Crystals of two elements and their effective hole mass and band gap

Calculated values of effective hole mass and band gap are reported here for 12 crystals of two elements. They were obtained with VASP at the HSE06 level.

| crystal | hole mass (mₑ) | band gap (eV) |
|---|---|---|
| HfSe2 (P4_2/nmc) | 0.3 | 0.810 |
| PbSe (rock salt) | 0.1 | 0.814 |
| BeSe (NiAs type) | 0.4 | 1.082 |
| CdTe (wurtzite) | 0.3 | 1.553 |
| GeSe2 (P4_12_12) | 0.8 | 2.054 |
| Au2Se (Pn-3m) | 0.7 | 2.737 |
| GeS2 (P4_12_12) | 0.9 | 2.973 |
| GaN (wurtzite) | 0.5 | 3.247 |
| SiS2 (I-42d) | 1.1 | 4.297 |
| ZrO2 (rutile) | 1.9 | 5.264 |
| ZrO2 (Pca2_1) | 1.8 | 5.545 |
| SiO2 (P4_12_12) | 1.7 | 7.422 |

As a rule, though not in every case, the band gap is larger for crystals whose effective hole mass is larger. GeSe2 and GaN depart from this trend: GeSe2 has the larger effective hole mass (0.8 mₑ against 0.5 mₑ), yet its band gap is smaller (2.054 eV against 3.247 eV).

Averaged over the 3 crystals that contain oxygen, the band gap is 6.077 eV. For the other crystals the average is 2.174 eV. The values of band gap span the interval between 0.810 eV, for HfSe2, and 7.422 eV, for SiO2.